## Table: volume per atom, formation energy and elastic constant C11 of crystals that contain silicon

Here are volume per atom, formation energy and elastic constant C11 for 12 crystals that contain silicon. None of these are measured. They were calculated with PET-OMat-S in UPET 0.3.1. Note on the mass column: it is taken from the formula, not from the calculations.

\begin{tabular}{lrrrrr}
\hline
crystal & structure & volume per atom (Å³) & formation energy (eV/atom) & mean atomic mass (u) & C11 (GPa) \\
\hline
Co3PtSi4 & P4mm & 12.3 & -0.428 & 60.53 & 189.87 \\
VSiGe & I4mm & 13.9 & -0.220 & 50.55 & 221.74 \\
NiIrSi & half-Heusler & 14.3 & 0.029 & 93.00 & 214.82 \\
Pd2Si & P6\_3/mmc & 14.4 & -0.527 & 80.31 & 212.30 \\
TiNiSi & half-Heusler & 14.5 & -0.750 & 44.88 & 256.93 \\
Ti4PdSi & P-6m2 & 15.9 & -0.463 & 54.33 & 202.34 \\
ZrNiSi4 & R-3m & 15.9 & -0.395 & 43.71 & 193.94 \\
TiMoSi & P3m1 & 16.1 & -0.048 & 57.30 & 177.27 \\
LaCoCuSi2 & I-4m2 & 16.6 & -0.592 & 63.51 & 194.60 \\
GaAgSi & half-Heusler & 19.0 & 0.183 & 68.56 & 71.21 \\
TaSi3Ge4 & P-43m & 23.3 & 0.395 & 69.47 & 95.79 \\
Si6SnPb & R3m & 24.3 & 0.224 & 61.80 & 121.20 \\
\hline
\end{tabular}

Crystals with a larger volume per atom mostly have a lower elastic constant C11. Compare TiNiSi with Co3PtSi4. TiNiSi has the larger volume per atom: 14.5 Å³ against 12.3 Å³. Its elastic constant C11 is higher, though: 256.93 GPa against 189.87 GPa. A further exception is Si6SnPb compared with GaAgSi. Si6SnPb has a larger volume per atom (24.3 Å³ vs. 19.0 Å³), but its elastic constant C11 is higher (121.20 GPa vs. 71.21 GPa). The elastic constant C11 ranges from 71.21 GPa for GaAgSi to 256.93 GPa for TiNiSi.